**Crystals of space group P6_3/m compared by mean nearest-neighbour distance, lattice parameter c, formation energy and density**

The following table gives mean nearest-neighbour distance, lattice parameter c, formation energy and density for each of 8 crystals of space group P6_3/m, as calculated at the PBE level in GPAW 26.7.0.

```
crystal  mean nearest-neighbour distance (Å)  c (Å)  formation energy (eV/atom)  density (g/cm³)
Ti3Se4                                2.5630   3.56                      -1.219             5.02
Ta3S4                                 2.4862   3.34                      -1.017             8.23
Si3As4                                2.4087   3.95                       0.198             3.56
Sb3S4                                 2.6846   3.79                      -0.051             4.57
Nb3S4                                 2.4805   3.39                      -1.174             4.97
Si3P4                                 2.2585   3.69                       0.074             2.26
Si3Sb4                                2.6455   4.36                       0.374             4.13
Si3N4                                 1.7505   2.94                      -1.006             3.10
```

There is a general tendency for the lattice parameter c to be larger in crystals whose formation energy is higher. Not every pair follows the rule. For Si3N4 the formation energy is -1.006 eV/atom and for Ti3Se4 it is -1.219 eV/atom, yet the lattice parameter c of Si3N4 (2.94 Å) is smaller than that of Ti3Se4 (3.56 Å). The largest lattice parameter c in the table belongs to Si3Sb4, at 4.36 Å, and the smallest to Si3N4, at 2.94 Å.